For this exercise, 6 films with (001) faces were calculated with LDA in Quantum ESPRESSO, and the table gives their work function, net spin moment per atom and density of states near the Fermi level. These calculations start from structures that had already been relaxed with PBE.

```
crystal                           film  work function (eV)  net moment per atom (μB)  DOS within 0.2 eV of the Fermi level (states/eV per atom)
MnO(001)       11 Å, Mn at the surface                3.51                       2.4                                                      0.469
Fe(001)        10 Å, Fe at the surface                4.28                       2.5                                                      1.230
Mn3Cu2O5(001)  11 Å, Cu at the surface                4.89                       1.3                                                      0.438
Ni2Pt3(001)    10 Å, Ni at the surface                4.99                       0.6                                                      1.737
Fe5Ru2(001)    10 Å, Ru at the surface                5.04                       1.8                                                      1.096
Co2Ni3H5(001)   9 Å, Co at the surface                5.14                       0.3                                                      0.836
```

In this set, no crystal has a net spin moment per atom above that of Fe(001) (2.5 μB), and none has one below that of Co2Ni3H5(001) (0.3 μB). If we order the crystals by net spin moment per atom, the work function mostly falls along the list. A case that runs against it is Fe(001), whose net spin moment per atom of 2.5 μB exceeds the 2.4 μB of MnO(001), while its work function of 4.28 eV is larger than the value for MnO(001), 3.51 eV.